Listed below are 10 films that contain silicon together with their ionisation energy and minimum direct gap, as calculated with r2SCAN in VASP. The crystal structures had been relaxed beforehand with PBE.

| crystal | crystal structure | film | ionisation energy (eV) | minimum direct gap (eV) |
|---|---|---|---|---|
| SiGeO4(100) | Cmmm | 12.3 Å | 8.463 | 3.222 |
| SiCO4(110) | C222_1 | 9.0 Å | 9.459 | 5.362 |
| SiO2(0001) | P3_221 | 11.0 Å | 8.758 | 4.173 |
| SiC(10-10) | wurtzite | 16.1 Å, H-capped | 5.113 | 3.324 |
| Si2GeSn(11-20) | P3m1 | 4.1 Å, H-capped | 5.637 | 3.370 |
| TiNiSi(110) | half-Heusler | 7.9 Å | 4.202 | 0.242 |
| MgSiN2(110) | I-42d | 4.9 Å | 5.216 | 2.640 |
| Si2Ge(010) | Imm2 | 5.9 Å, H-capped | 5.033 | 1.761 |
| HfSiC2(11-20) | R3m | 9.9 Å | 3.795 | 1.134 |
| TiSiO4(100) | Pmn2_1 | 8.5 Å | 6.560 | 2.549 |

As a rule, crystals with a larger minimum direct gap also tend to have a higher ionisation energy, though the tendency is not strict. The tendency breaks down for SiC(10-10) and TiSiO4(100): SiC(10-10) has the larger minimum direct gap of the two (3.324 eV against 2.549 eV), yet its ionisation energy (5.113 eV) is lower than that of TiSiO4(100) (6.560 eV). The minimum direct gap spans a range from 0.242 eV for TiNiSi(110) to 5.362 eV for SiCO4(110). For the 4 crystals that contain oxygen, the minimum direct gap averages 3.827 eV. The other crystals in the table average 2.079 eV.